### Computed formation energy, density and Debye temperature for a set of crystals that contain vanadium

This entry collects the formation energy, density and Debye temperature of 14 crystals that contain vanadium. The values are results of SevenNet-l3i5 calculations performed with SevenNet. Calculations of this kind do not show whether all of these crystals can be made, and some of them exist only on paper.

| crystal | structure | formation energy (eV/atom) | density (g/cm³) | elastic Debye temperature (K) |
|---|---|---|---|---|
| Li2VSe2 | P-4m2 | -0.84 | 3.51 | 230 |
| VAlSi2S2 | P4mm | -0.40 | 3.75 | 429 |
| VNiSi | half-Heusler | -0.36 | 5.58 | 425 |
| V2CoNiSiGe | I2_12_12_1 | -0.35 | 6.39 | 348 |
| TiVGe4 | F222 | -0.28 | 6.94 | 365 |
| Ti2NbVGe8 | C222 | -0.34 | 7.13 | 377 |
| VCo2PdSi2 | P2_1/m | -0.57 | 7.39 | 411 |
| Sc2V2CuIr | P4/mmm | -0.17 | 7.57 | 262 |
| ZrHfTi2VN5 | Imm2 | -1.57 | 7.70 | 583 |
| V3Mn3Sn2 | Amm2 | -0.05 | 7.91 | 319 |
| HfV2C3 | P-3m1 | -0.61 | 8.65 | 658 |
| ZrHfVN3 | P3m1 | -1.47 | 9.21 | 482 |
| TaVN2 | Imm2 | -1.08 | 10.86 | 503 |
| NbVW2 | Cm | -0.05 | 13.32 | 268 |

A tendency is apparent: the formation energy is mostly lower in those crystals where the Debye temperature is higher. Compare Ti2NbVGe8 and Li2VSe2: the Debye temperature is higher for Ti2NbVGe8 (377 K against 230 K), whereas the formation energy of Ti2NbVGe8 is higher (-0.34 eV/atom against -0.84 eV/atom). This does not follow the tendency. The mean Debye temperature is 574 K for the 3 crystals that contain hafnium, as against 358 K for the rest of the table.